Computed density of states near the Fermi level and work function of films that contain tin

I calculated the density of states near the Fermi level and work function of 12 films that contain tin with r2SCAN+SOC in the unnamed code, and the results are in the table below. The relaxation of the structures was done separately, with PBEsol, before these calculations.

| crystal | crystal structure | film | DOS within 0.2 eV of the Fermi level (states/eV per atom) | work function (eV) |
|---|---|---|---|---|
| Al2Sn(0001) | P6_222 | 13.0 Å | 0.44 | 4.04 |
| Ge2SnPb2C(100) | I-4m2 | 6.2 Å | 0.29 | 4.26 |
| AuSn2Sb2(100) | Aea2 | 13.1 Å | 0.33 | 4.28 |
| Na3Sn(100) | I4/mmm | 9.6 Å | 0.54 | 2.93 |
| CuSn4(110) | Ccce | 11.1 Å | 0.43 | 4.25 |
| Sn4Pb(100) | I-4m2 | 7.0 Å | 0.35 | 4.21 |
| In2Cu3Au9Sn4(110) | – | 8 Å, Sn at the surface | 0.40 | 4.53 |
| AuSn2(111) | fluorite | 3.9 Å | 0.54 | 4.33 |
| Pt4Si2GeSn(100) | – | 7 Å, Sn at the surface | 0.36 | 4.79 |
| Sn3Pb2Sb5(100) | – | 15 Å, Pb at the surface | 0.40 | 4.12 |
| ThAg2SnP2O2(100) | – | 8 Å, Sn at the surface | 0.55 | 4.95 |
| CuAg2Sn(100) | P2_1/m | 14.6 Å | 0.27 | 4.38 |

The work function ranges from 2.93 eV for Na3Sn(100) to 4.95 eV for ThAg2SnP2O2(100). Comparing the density of states near the Fermi level with the work function, there is no clear relation between them for this set of crystals.